### Crystals that contain tantalum, computed Young's modulus and electronic permittivity

The table below lists the Young's modulus and electronic permittivity of 6 crystals that contain tantalum, calculated with PBEsol in Quantum ESPRESSO 7.5.

| crystal | structure | Young's modulus (GPa) | electronic relative permittivity |
|---|---|---|---|
| LiTaO3 | Cmcm | 53 | 3.25 |
| LiTaO3 | P4/mbm | 262 | 5.38 |
| KTaO3 | cubic perovskite | 321 | 5.47 |
| K2TaNbO6 | P4/mmm | 308 | 5.93 |
| TaIrGe | half-Heusler | 217 | 18.42 |
| TaRuP | half-Heusler | 194 | 19.02 |

For these crystals, knowing the electronic permittivity gives little indication of the Young's modulus. The Young's modulus ranges from 53 GPa for LiTaO3 (Cmcm) to 321 GPa for KTaO3.